# Maximum atomic spin moment, density of states near the Fermi level and work function across films with (001) faces

The table below lists the calculated maximum atomic spin moment, density of states near the Fermi level and work function of 11 films with (001) faces. All values were obtained with PBEsol in GPAW.

```
crystal         crystal structure                     film  max. spin moment of an atom (μB)  DOS within 0.2 eV of the Fermi level (states/eV per atom)  work function (eV)
Mn3Fe2S5(001)                   –  12 Å, Fe at the surface                              3.58                                                       0.92                 4.5
Co3Se4(001)                  C2/m                   15.8 Å                              0.53                                                       0.82                 5.1
MgFe2O3(001)               I4/mmm                    6.4 Å                              3.41                                                       0.81                 3.2
CoNi2CuIr(001)                  –  12 Å, Ir at the surface                              1.69                                                       1.30                 5.5
MnSe(001)                       –   8 Å, Mn at the surface                              4.07                                                       0.41                 4.4
Co3Ni2(001)                  C2/m                    7.7 Å                              1.79                                                       1.31                 4.6
Co3Cu2(001)                     –   9 Å, Cu at the surface                              1.63                                                       1.01                 4.7
CoPt(001)                    Pmma                    9.1 Å                              1.97                                                       1.25                 5.4
MnS(001)                rock salt                   12.4 Å                              3.86                                                       0.61                 4.0
Ni(001)                       fcc                    8.7 Å                              0.77                                                       1.67                 5.1
FeCo3(001)                      –   8 Å, Fe at the surface                              2.63                                                       1.09                 5.2
```

The highest density of states near the Fermi level in the table belongs to Ni(001) (1.67 states/eV per atom), the lowest to MnSe(001) (0.41 states/eV per atom). Read row by row, the table suggests that the density of states near the Fermi level mostly follows the work function upward. The trend fails for FeCo3(001) against Co3Ni2(001): FeCo3(001) leads in work function (5.2 eV against 4.6 eV), but its density of states near the Fermi level is lower (1.09 states/eV per atom against 1.31 states/eV per atom). Those 3 crystals that contain nickel average 1.43 states/eV per atom in density of states near the Fermi level, while the remaining ones average 0.86 states/eV per atom.